### A table of minimum direct gap, lattice parameter a and lattice parameter b for crystals of space group P2_12_12_1

The table below collects the minimum direct gap, lattice parameter a and lattice parameter b for 6 crystals of space group P2_12_12_1, computed with PBE+D3(BJ) in VASP. Mean atomic mass is different: there is no calculation behind it, just the chemical formula.

```
crystal  minimum direct gap (eV)  a (Å)  b (Å)  mean atomic mass (u)
SF4                        4.648  4.917  5.454                  21.6
SeF4                       4.125  5.273  5.707                  31.0
TeF4                       3.926  5.486  5.954                  40.7
CdI2O6                     3.162  5.620  5.831                  51.4
SeCl4                      2.314  6.318  7.039                  44.2
SeBr4                      1.475  6.696  7.431                  79.7
```

Here the ranking by lattice parameter a is the ranking by minimum direct gap turned upside down, crystal for crystal. Averaging the lattice parameter a over the 3 crystals that contain fluorine gives 5.225 Å. Over the others it gives 6.211 Å.